Computed mean nearest-neighbour distance and surface energy of films with (11-20) faces

The table below lists mean nearest-neighbour distance and surface energy for 14 films with (11-20) faces. All values were calculated with PET-OMat-S+D3(BJ) in UPET 0.3.1.

```
crystal             crystal structure    film  mean nearest-neighbour distance (Å)  surface energy (J/m²)
Ca2TeSe(11-20)                    R3m   7.1 Å                                 2.83                  0.496
ZnHg4Te5(11-20)                   R3m   9.1 Å                                 2.73                  0.268
GaInSb2(11-20)                    R3m   8.9 Å                                 2.71                  0.559
Al2Ga2InSb5(11-20)                R3m   6.6 Å                                 2.69                  0.660
AlIn4Sb3As2(11-20)                R3m   4.5 Å                                 2.65                  0.522
In4SbAs3(11-20)                  P3m1   4.4 Å                                 2.65                  0.505
In5SbP4(11-20)                    R3m   4.2 Å                                 2.55                  0.589
MgZnSe2(11-20)                   P3m1   6.1 Å                                 2.45                  0.551
AlGa2In2P5(11-20)                 R3m   6.0 Å                                 2.40                  0.933
CaBe2As2(11-20)                 P-3m1   7.7 Å                                 2.36                  0.986
ZrRuN2(11-20)                    R-3m   6.6 Å                                 2.11                  3.096
SrSb2O6(11-20)                  P-31m   5.4 Å                                 1.99                  1.239
LiNbO3(11-20)                     R3c  10.3 Å                                 1.89                  1.299
AlGaO3(11-20)                     R-3   9.9 Å                                 1.86                  1.973
```

The mean nearest-neighbour distance of Ca2TeSe(11-20) is the largest in the set (2.83 Å). The mean nearest-neighbour distance of AlGaO3(11-20) is the smallest (1.86 Å). Crystals with a higher surface energy mostly have a smaller mean nearest-neighbour distance. The trend fails for Al2Ga2InSb5(11-20) and MgZnSe2(11-20). Of the two, Al2Ga2InSb5(11-20) has the higher surface energy, at 0.660 J/m² against 0.551 J/m². Yet its mean nearest-neighbour distance of 2.69 Å is larger than the 2.45 Å of MgZnSe2(11-20). GaInSb2(11-20) and In4SbAs3(11-20) are another exception. GaInSb2(11-20) has the higher surface energy (0.559 J/m² against 0.505 J/m²), but its mean nearest-neighbour distance is larger (2.71 Å against 2.65 Å).